### Calculated band gaps of crystals that contain magnesium

The table lists the band gaps of 10 crystals that contain magnesium, calculated with PBEsol+D3(BJ) in GPAW. Structures used here come from an earlier relaxation with r2SCAN. Unlike the other columns, the mean atomic mass follows directly from each formula.

| crystal | structure | band gap (eV) | mean atomic mass (u) |
|---|---|---|---|
| Mg3Zn2CdTe6 | P3m1 | 1.067 | 90.14 |
| MgTe | P4_2/mnm | 2.174 | 75.95 |
| MgTe | rock salt | 0.431 | 75.95 |
| MgCu2GeSe4 | I-42m | 0.000 | 67.49 |
| MgZnCu6 | P4/mmm | 0.000 | 58.87 |
| MgSe | P4_2/mnm | 2.386 | 51.64 |
| MgZn2CdO4 | P3m1 | 0.538 | 41.43 |
| MgS | P4_2/mnm | 3.157 | 28.18 |
| MgO | P4_2/mnm | 3.322 | 20.15 |
| MgSiO3 | Cmcm | 5.060 | 20.08 |

The band gap decreases steadily in the series MgO 3.322 eV, MgS 3.157 eV, MgSe 2.386 eV, MgTe (P4_2/mnm) 2.174 eV. Where the band gap is larger, the mean atomic mass is mostly lower. Mg3Zn2CdTe6 and MgZnCu6 go against this tendency. The band gap of Mg3Zn2CdTe6 is larger (1.067 eV against 0.000 eV), yet its mean atomic mass is higher: 90.14 u against 58.87 u. The same holds for MgTe (P4_2/mnm) and MgZn2CdO4: although the band gap of MgTe (P4_2/mnm) is larger, at 2.174 eV against 0.538 eV for MgZn2CdO4, the mean atomic mass of MgTe (P4_2/mnm) is higher, at 75.95 u against 41.43 u. Splitting the table gives a mean band gap of 0.535 eV for the 3 crystals that contain zinc and 2.361 eV for all others.